For 11 point defects in crystals that contain zinc, the gap between filled and empty levels and outward shift of the neighbours were calculated with PBEsol, using GPAW 26.7.0. The results are given in the table below.

| crystal | crystal structure | defect | gap between filled and empty levels (eV) | mean outward shift of neighbours (Å) |
|---|---|---|---|---|
| YZn3P3 | P6_3/mmc | Zn vacancy (4-fold site), cell of 41 atoms | 0.000 | -0.011 |
| ZnTe | P6_3mc | Te vacancy (site 2 of 2), cell of 31 atoms | 1.111 | -0.087 |
| RbZn4As3 | P4/mmm | As-on-Zn antisite, cell of 32 atoms | 0.000 | 0.071 |
| ZnHgSe2 | R3m | Hg-on-Zn antisite, cell of 28 atoms | 0.000 | 0.176 |
| ZnAl4CdO8 | Cm | O vacancy (site 8 of 8), cell of 27 atoms | 2.196 | -0.101 |
| MgZn2O3 | R3 | O vacancy (site 4 of 4), cell of 23 atoms | 1.592 | -0.208 |
| ZnS | wurtzite | Zn vacancy, cell of 35 atoms | 0.000 | -0.081 |
| Y2ZnS4 | spinel | Y-on-Zn antisite, cell of 28 atoms | 0.000 | 0.168 |
| Zn2SeS | R3m | Se vacancy, cell of 27 atoms | 2.090 | -0.315 |
| Na2MgZnAs2 | P-4m2 | Na-on-Mg antisite, −2% biaxial strain in the (001) plane, cell of 24 atoms | 0.000 | 0.029 |
| Zn4TeSe2S | Pm | Te-on-Se antisite (site 1 of 2), cell of 32 atoms | 0.847 | 0.123 |

The outward shift of the neighbours ranges from -0.315 Å for the Se vacancy in Zn2SeS to 0.176 Å for the Hg-on-Zn antisite in ZnHgSe2. The outward shift of the neighbours and the gap between filled and empty levels mostly move in opposite directions. A crystal with a larger outward shift of the neighbours usually has a smaller gap between filled and empty levels. One exception: the Te-on-Se antisite in Zn4TeSe2S has a larger outward shift of the neighbours than the Zn vacancy in ZnS (0.123 Å against -0.081 Å), while the gap between filled and empty levels of the Te-on-Se antisite in Zn4TeSe2S is larger (0.847 eV against 0.000 eV).